# Worked example: net spin moment per atom and formation energy of crystals that contain ruthenium

This table gives calculated values of net spin moment per atom and formation energy for 10 crystals that contain ruthenium. The calculations were done with PBE in VASP. The mean atomic mass is included for comparison. It follows from the formula rather than from the calculations.

| crystal | structure | mean atomic mass (u) | net moment per atom (μB) | formation energy (eV/atom) |
|---|---|---|---|---|
| Sr3CaSc2Ru2O12 | R3 | 39.3 | 0.30 | -2.488 |
| Sr3Ru2O7 | I4/mmm | 48.1 | 0.33 | -1.982 |
| V2AuRuO7 | C2 | 46.5 | 0.09 | -1.604 |
| SrRu2PbO6 | Pmma | 59.3 | 0.37 | -1.388 |
| VRuSi | Ima2 | 60.0 | 0.23 | -0.524 |
| CoRu3Si6 | P-4c2 | 53.1 | 0.00 | -0.485 |
| CrGaCoRu | P-43m | 70.4 | 0.52 | -0.130 |
| AlCoRu2 | P-3m1 | 72.0 | 0.00 | -0.046 |
| Co11Ru | Pmm2 | 62.4 | 1.46 | 0.050 |
| Fe4PdRu | Cmmm | 71.8 | 1.88 | 0.112 |

The mean atomic mass and the formation energy tend to rise together in this table, although not without exception. Not every pair follows this. The formation energy of Sr3Ru2O7 (-1.982 eV/atom) is lower than that of V2AuRuO7 (-1.604 eV/atom), even though Sr3Ru2O7 has a higher mean atomic mass, 48.1 u against 46.5 u. The 4 crystals that contain oxygen have a mean formation energy of -1.865 eV/atom, while the rest have a mean of -0.171 eV/atom.